### Formation energy, lattice parameter a and density of crystals with the cubic Laves structure

Using SevenNet, the formation energy, lattice parameter a and density were calculated at the SevenNet-0 level for 7 crystals with the cubic Laves structure, and the values are summarised in the following table.

```
crystal  formation energy (eV/atom)  a (Å)  density (g/cm³)
TiCo2                         -0.36  6.651             7.48
ScFe2                         -0.36  6.959             6.17
LuFe2                         -0.25  7.160            10.37
YNi2                          -0.44  7.181             7.40
CaPt2                         -0.94  7.730            12.37
GdZn2                         -0.33  7.767             8.17
Au2Bi                          0.00  8.108            15.02
```

Au2Bi shows the largest lattice parameter a (8.108 Å) and TiCo2 the smallest (6.651 Å). Broadly speaking, the lattice parameter a follows the density: where one is higher, the other is usually larger. TiCo2 and ScFe2 depart from this pattern: with 7.48 g/cm³ against 6.17 g/cm³, TiCo2 has the higher density, yet its lattice parameter a of 6.651 Å is smaller than the 6.959 Å found for ScFe2.